LDA calculations in SIESTA 5.4.2 gave the band gaps listed here for 6 crystals of space group I4_1/a that contain oxygen. Before these calculations, the structures had been relaxed with PBE. The mean atomic mass was not calculated but followed from the formula.

```
crystal  band gap (eV)  mean atomic mass (u)
GeSnO4             0.7                    43
SrMoO4             3.6                    41
ZrGeO4             3.6                    38
HfGeO4             3.9                    53
ZrSiO4             4.1                    31
ZrHfO4             4.2                    56
```

Across these crystals, the mean atomic mass showed no clear dependence on the band gap. At the top of the range in band gap stood ZrHfO4 with 4.2 eV, and at the bottom GeSnO4 with 0.7 eV. Averaged over the 3 crystals that contain germanium, the band gap was 2.7 eV. For the rest it was 4.0 eV.